Calculated band gap and effective electron mass of crystals that contain nitrogen

Using PBEsol in VASP 6.6.1, we calculated the band gap and effective electron mass of 7 crystals that contain nitrogen, and the results are collected in the table below. Each structure had first been relaxed with LDA, a separate method from that used for the calculations themselves. The mean atomic mass needs no calculation of this kind, as it follows from the formula alone.

| crystal | structure | band gap (eV) | electron mass (mₑ) | mean atomic mass (u) |
|---|---|---|---|---|
| Al3P3N8 | P-6 | 0.33 | 0.456 | 20.4 |
| YSc2Al2N5 | Imm2 | 0.37 | 0.282 | 30.3 |
| Nb3Al3N8 | P-6 | 0.52 | 0.828 | 33.7 |
| YSc2Ga2N5 | Imm2 | 0.74 | 0.292 | 38.8 |
| YSc2In2N5 | Imm2 | 0.92 | 0.267 | 47.8 |
| Zr2SN2 | P6_3/mmc | 0.53 | 0.419 | 48.5 |
| Ta3Al3N8 | P-6 | 0.68 | 0.817 | 52.6 |

Of all the crystals here, YSc2In2N5 has the largest band gap, at 0.92 eV, and Al3P3N8 the smallest band gap, at 0.33 eV. Where the band gap is larger, the mean atomic mass is usually higher as well.

The trend is not without exceptions. The band gap of YSc2Ga2N5 is larger than that of Zr2SN2, 0.74 eV compared with 0.53 eV, but the mean atomic mass of YSc2Ga2N5 is lower: 38.8 u against 48.5 u. Averaged over the 4 crystals that contain aluminium, the band gap is 0.48 eV. For the others, it is 0.73 eV.